Here I have collected maximum gap near the Fermi level and change in volume per atom for 15 aluminium-doped crystals that contain oxygen. All values were calculated with PBE, using VASP.

| crystal | crystal structure | defect | max. gap near the Fermi level (eV) | change in volume (%) |
|---|---|---|---|---|
| SiO2 | R32 | Al-doped, cell of 27 atoms | 5.33 | 2.507 |
| Li6ZnO4 | P4_2/nmc | Al-doped, cell of 44 atoms | 3.53 | 0.985 |
| Mg5Zn3O8 | C2/m | Al-doped, cell of 32 atoms | 2.21 | 0.879 |
| Mg5ZnO6 | P2/m | Al-doped, cell of 48 atoms | 3.37 | 0.721 |
| Mg4ZnO5 | R-3m | Al-doped, cell of 40 atoms | 3.21 | 0.681 |
| Mg4SiSnO8 | F-43m | Al-doped, cell of 28 atoms | 2.59 | 0.454 |
| Mg2SnO4 | Imma | Al-doped, cell of 28 atoms | 2.14 | -0.011 |
| Si2SnO6 | C2 | Al-doped, cell of 36 atoms | 3.17 | -0.138 |
| MgZn3O4 | P-43m | Al-doped, cell of 32 atoms | 1.27 | -0.165 |
| ZrTiGe2O8 | Immm | Al-doped, cell of 36 atoms | 1.50 | -0.208 |
| ZnO | zinc blende | Al-doped, cell of 32 atoms | 0.67 | -0.324 |
| MgZn4CdO6 | P3m1 | Al-doped, cell of 36 atoms | 0.35 | -0.490 |
| Li4GeS3O | Cmc2_1 | Al-doped, cell of 36 atoms | 1.87 | -0.712 |
| Ga2O3 | R-3c | Al-doped, cell of 40 atoms | 2.50 | -0.843 |
| SiGeSn2O8 | Cmm2 | Al-doped, cell of 24 atoms | 1.80 | -3.490 |

On the whole, the maximum gap near the Fermi level rises with the change in volume per atom: where the change in volume per atom is larger, the maximum gap near the Fermi level is mostly larger too. Al-doped MgZn3O4 and Al-doped Ga2O3 go against this tendency. Al-doped MgZn3O4 has the larger change in volume per atom (-0.165 % against -0.843 %), yet its maximum gap near the Fermi level is smaller (1.27 eV against 2.50 eV).